For 13 point defects in crystals that contain manganese, the table gives the maximum atomic spin moment and distance to the site's neighbours. The values come from calculations with PBE, carried out in the unnamed code.

\begin{tabular}{lrrrr}
\hline
crystal & crystal structure & defect & max. spin moment of an atom (μB) & mean distance to neighbours (Å) \\
\hline
Cs2MnTe2 & C2/c & K-doped, cell of 30 atoms & 4.1 & 3.96 \\
Mn3NiTe4 & P2/m & 12.5\% Sb & 3.8 & 2.75 \\
MnCu2SnS4 & I-42m & 25\% Br & 3.8 & 2.81 \\
MnFe2Ni9 & Cmmm & Pt-doped, cell of 24 atoms & 3.3 & 2.58 \\
V2MnFe & P4/mmm & 12.5\% Cr & 0.8 & 2.49 \\
Mn2P & P-62m & 16.7\% B & 2.4 & 2.29 \\
MnFe2Ni7Pt2 & Pmm2 & 12.5\% Cu & 3.5 & 2.55 \\
MnAu2 & I4/mmm & Ga-doped, cell of 27 atoms & 3.9 & 2.82 \\
MnS & R-3m & Cd-doped, cell of 28 atoms & 4.1 & 2.67 \\
MnFe2Co & P2/m & 6.25\% Ni & 2.4 & 2.47 \\
MnPTe3 & – & Ge-doped, sheet, cell of 30 atoms & 3.9 & 2.54 \\
Mn2FeCo3Ni6 & Pmm2 & 8.33\% Li & 3.1 & 2.53 \\
MnNiTeSe & P3m1 & 25\% P & 3.3 & 2.30 \\
\hline
\end{tabular}

Where the distance to the site's neighbours is larger, the maximum atomic spin moment is usually larger too. Compare Mn3NiTe4 with 12.5% Sb with Ge-doped MnPTe3. The distance to the site's neighbours is 2.75 Å for Mn3NiTe4 with 12.5% Sb and 2.54 Å for Ge-doped MnPTe3. The maximum atomic spin moment, however, is 3.8 μB for Mn3NiTe4 with 12.5% Sb and 3.9 μB for Ge-doped MnPTe3, so it is smaller for Mn3NiTe4 with 12.5% Sb. V2MnFe with 12.5% Cr and Mn2FeCo3Ni6 with 8.33% Li match closely in distance to the site's neighbours, at 2.49 Å and 2.53 Å respectively. Their maximum atomic spin moments, 0.8 μB and 3.1 μB, do not. Of the crystals in the table, 5 contain iron. Their maximum atomic spin moment averages 2.6 μB, against 3.7 μB for the others.